Table of minimum direct gap and minimum optical phonon frequency for crystals of space group Pnnm

For 12 crystals of space group Pnnm, the minimum direct gap and minimum optical phonon frequency were computed with r2SCAN using the unnamed code, and the results are given in the table.

```
crystal  minimum direct gap (eV)  min. optical phonon at Γ (cm⁻¹)
FeAs2                        0.7                           134.75
FeP2                         0.9                           223.45
Bi2SO2                       1.6                            17.53
InSe                         1.7                            36.33
GaSe                         1.9                            52.95
InS                          2.1                            41.43
AlS                          2.2                            80.60
GaS                          2.4                            67.61
Mg2C3                        3.0                           109.52
CaI2                         4.0                            30.89
MgCl2                        5.7                            57.13
CaCl2                        6.0                            44.43
```

A trend linking the minimum optical phonon frequency to the minimum direct gap cannot be discerned among these values. In the series AlS 80.60 cm⁻¹, GaS 67.61 cm⁻¹, InS 41.43 cm⁻¹, where one element is replaced by the next one down in the same group, the minimum optical phonon frequency falls at each step. Among these crystals, FeP2 shows the highest minimum optical phonon frequency (223.45 cm⁻¹), while Bi2SO2 shows the lowest (17.53 cm⁻¹).